A survey of mean nearest-neighbour distance, formation energy and density in crystals of space group Pm

For 14 crystals of space group Pm we collect here the mean nearest-neighbour distance, formation energy and density, obtained from calculations with r2SCAN+D3(BJ) in VASP. The mean atomic mass is not a result of the calculations. It follows directly from the chemical formula.

| crystal | mean atomic mass (u) | mean nearest-neighbour distance (Å) | formation energy (eV/atom) | density (g/cm³) |
|---|---|---|---|---|
| YTaSe2S4 | 69.5 | 2.38 | -1.153 | 5.3 |
| ZrTaW2SeS7 | 78.6 | 2.44 | -1.095 | 6.6 |
| HfWSe2S2 | 97.4 | 2.49 | -1.022 | 7.7 |
| TaAlSe2S2 | 71.7 | 2.45 | -1.003 | 5.6 |
| ZrTaW2Se6S2 | 98.1 | 2.51 | -0.892 | 7.6 |
| TiTeSe2 | 83.4 | 2.56 | -0.826 | 6.0 |
| Nb2W2TeSe7 | 102.8 | 2.56 | -0.727 | 7.8 |
| Ti2P3I3 | 71.2 | 2.51 | -0.591 | 4.5 |
| TiW3Te4S4 | 103.2 | 2.52 | -0.563 | 7.7 |
| Sn4Se3S5 | 72.7 | 2.60 | -0.521 | 5.0 |
| WMo3Te5Se3 | 112.2 | 2.65 | -0.351 | 7.8 |
| Re4Te3SeS4 | 111.2 | 2.46 | -0.239 | 8.9 |
| InSb3Te6 | 124.6 | 2.98 | -0.197 | 6.4 |
| PtW2MoTe8 | 140.0 | 2.71 | -0.137 | 9.0 |

In this set, no crystal exceeds PtW2MoTe8 in formation energy (-0.137 eV/atom), and none falls below YTaSe2S4 (-1.153 eV/atom). Crystals with a higher formation energy mostly show a larger mean nearest-neighbour distance too, even if a few do not follow this pattern.

One exception is Re4Te3SeS4: its formation energy of -0.239 eV/atom is higher than that of TiTeSe2 (-0.826 eV/atom), but its mean nearest-neighbour distance, 2.46 Å, is smaller than the 2.56 Å of TiTeSe2. The 4 crystals that contain tantalum have a mean formation energy of -1.036 eV/atom, the others one of -0.517 eV/atom.